Below are 12 point defects in crystals that contain oxygen. For each, the table gives maximum gap near the Fermi level and maximum atomic spin moment as calculated with PBEsol in GPAW.

```
crystal	crystal structure	defect	max. gap near the Fermi level (eV)	max. spin moment of an atom (μB)
TiMnO3	R-3	Ti vacancy, cell of 39 atoms	0.240	4.1
ZrHfO4	I4_1/a	Cu-doped, cell of 24 atoms	3.138	0.3
CaCO3	R-3c	16.7% Al	4.786	0.1
ZrHfSi2O8	I-4m2	B-doped, cell of 48 atoms	4.425	0.1
MgSiAs2O8	Amm2	As vacancy (site 1 of 2), cell of 23 atoms	0.975	0.6
AlInO3	R3c	In vacancy, cell of 39 atoms	2.292	0.3
MgGeO3	Cm	Ga-doped, cell of 30 atoms	1.070	0.2
MgCrO4	Cmcm	Mg-on-Cr antisite, cell of 36 atoms	0.777	0.3
MgZnO2	P3m1	Mn-doped, cell of 36 atoms	0.785	4.2
SnO2	–	7.14% P, sheet	1.655	0.2
Mn2In2O7	Fd-3m	Mn vacancy, cell of 43 atoms	0.218	2.8
Cs6CuAuO2	P-6m2	Cs vacancy (site 2 of 2), cell of 29 atoms	1.536	0.1
```

- There is a tendency here. Crystals with a larger maximum atomic spin moment usually have a smaller maximum gap near the Fermi level.
- An example that breaks the trend is Cu-doped ZrHfO4, whose maximum atomic spin moment of 0.3 μB is larger than the 0.1 μB of the Cs vacancy in Cs6CuAuO2, but whose maximum gap near the Fermi level of 3.138 eV is larger than the 1.536 eV of the Cs vacancy in Cs6CuAuO2.
- CaCO3 with 16.7% Al has the largest maximum gap near the Fermi level in the table, 4.786 eV. The Mn vacancy in Mn2In2O7 has the smallest maximum gap near the Fermi level, 0.218 eV.